Maximum atomic spin moment, change in volume per atom, distance to the site's neighbours and gap between filled and empty levels of point defects in crystals that contain oxygen

Here are 11 point defects in crystals that contain oxygen, and for each one we've got the maximum atomic spin moment, change in volume per atom, distance to the site's neighbours and gap between filled and empty levels, computed with PBEsol using the unnamed plane-wave code.

```
crystal    crystal structure                      defect  max. spin moment of an atom (μB)  change in volume (%)  mean distance to neighbours (Å)  gap between filled and empty levels (eV)
ZrO2                  Pca2_1   Y-doped, cell of 24 atoms                               0.2                 2.391                            2.282                                      0.00
Y2ZnNiO6                 R-3  Al-doped, cell of 40 atoms                               0.3                -1.038                            1.910                                      0.00
GaInO3                    R3                      25% Zn                               0.1                -2.128                            1.968                                      0.00
Si3CO8                    C2  Al-doped, cell of 48 atoms                               0.1                 1.640                            1.747                                      0.00
Ba2LaNbO6               C2/m                      25% Sn                               0.1                 0.630                            2.076                                      0.00
AlGa3O6                   Cm                     8.33% N                               0.4                 1.042                            1.999                                      0.21
TiO2                  rutile                      25% La                               0.5                25.876                            2.392                                      0.40
SrSnO3                  Imma                     2.78% P                               0.4                 2.487                            2.401                                      0.47
Mg2BiAsO6               Cmcm                     4.17% P                               0.3                 2.326                            2.200                                      0.52
SiO2                      C2                    12.5% Sb                               0.2                 1.533                            1.982                                      0.65
Gd2O3                   Ia-3   Y-doped, cell of 40 atoms                               6.8                -0.304                            2.280                                      2.87
```

There's a general trend here: the larger the gap between filled and empty levels, the larger the maximum atomic spin moment, more or less. SiO2 with 12.5% Sb and AlGa3O6 with 8.33% N don't follow the trend. The gap between filled and empty levels of SiO2 with 12.5% Sb is 0.65 eV, that of AlGa3O6 with 8.33% N 0.21 eV, yet SiO2 with 12.5% Sb has the smaller maximum atomic spin moment: 0.2 μB against 0.4 μB.